The table lists the density and formation energy of 7 crystals that contain sulfur, calculated with PBE in VASP.

```
crystal     structure  density (g/cm³)  formation energy (eV/atom)
AgBS2             R3m              4.5                      0.0438
BaMnS3       P6_3/mmc              4.3                     -1.1893
Ag2SO4           Fddd              5.1                     -0.8675
Cu4SeS           Amm2              5.7                     -0.0843
Zr3HfS8         P-42m              4.7                     -1.3357
ScGeSbS4         Cmme              3.9                     -0.7071
Sr2AlIn3S8         Pm              3.6                     -1.1370
```

With 0.0438 eV/atom, AgBS2 showed the highest formation energy of all entries. At the other end, the formation energy of Zr3HfS8 was -1.3357 eV/atom. In this set of crystals, the formation energy varied without any apparent dependence on the density.